Calculated formation energy, density and mean nearest-neighbour distance of crystals that contain carbon

We calculated the formation energy, density and mean nearest-neighbour distance of 19 crystals that contain carbon with PBEsol+D3, using SIESTA, and collected the results in the table. The formula alone determines the mean atomic mass, so that column is not a result of the calculations.

| crystal | structure | formation energy (eV/atom) | density (g/cm³) | mean atomic mass (u) | mean nearest-neighbour distance (Å) |
|---|---|---|---|---|---|
| Ge2Se6C | C222 | 0.4339 | 3.868 | 70 | 2.200 |
| SiPbCS | R3m | 0.4226 | 5.362 | 70 | 2.039 |
| Ag2CO3 | P6_3/mmc | -0.6629 | 5.790 | 46 | 1.696 |
| SnH5CI3N2 | Amm2 | -0.6608 | 3.851 | 45 | 1.690 |
| SiSnC2 | R3m | 0.4416 | 5.395 | 43 | 1.956 |
| SnH5CI2BrN2 | Pm | -0.6901 | 3.758 | 41 | 1.652 |
| NaAg3C2O6 | P-3m1 | -0.9714 | 5.125 | 39 | 1.691 |
| Si4PbC5 | R3m | 0.2618 | 5.340 | 38 | 1.913 |
| SnH5CIBr2N2 | Pm | -0.7017 | 3.536 | 38 | 1.613 |
| SnH5CBr3N2 | Amm2 | -0.7383 | 3.398 | 34 | 1.619 |
| NaAgCO3 | P6_3/mmc | -1.2784 | 4.422 | 32 | 1.682 |
| Si4SnC5 | I-4m2 | 0.0241 | 4.238 | 29 | 1.928 |
| Ge2CO6 | C222 | -1.2122 | 3.588 | 28 | 1.556 |
| Al2CS | P3m1 | -0.5384 | 2.662 | 25 | 2.038 |
| Si4GeC5 | R3m | -0.1185 | 3.791 | 25 | 1.900 |
| SiC | P6_3mc | -0.2672 | 3.195 | 20 | 1.890 |
| CaCO3 | R-3c | -2.3917 | 2.771 | 20 | 1.507 |
| Na2CO3 | P6_3/mmc | -1.8590 | 2.457 | 18 | 1.686 |
| CO2 | C2/c | -1.0269 | 3.234 | 15 | 1.378 |

Crystals with a higher formation energy mostly have a larger mean nearest-neighbour distance as well. Na2CO3 and SnH5CIBr2N2 break the rule: SnH5CIBr2N2 has a higher formation energy (-0.7017 eV/atom against -1.8590 eV/atom) and still a smaller mean nearest-neighbour distance (1.613 Å against 1.686 Å). The largest mean nearest-neighbour distance in the table belongs to Ge2Se6C (2.200 Å), the smallest to CO2 (1.378 Å).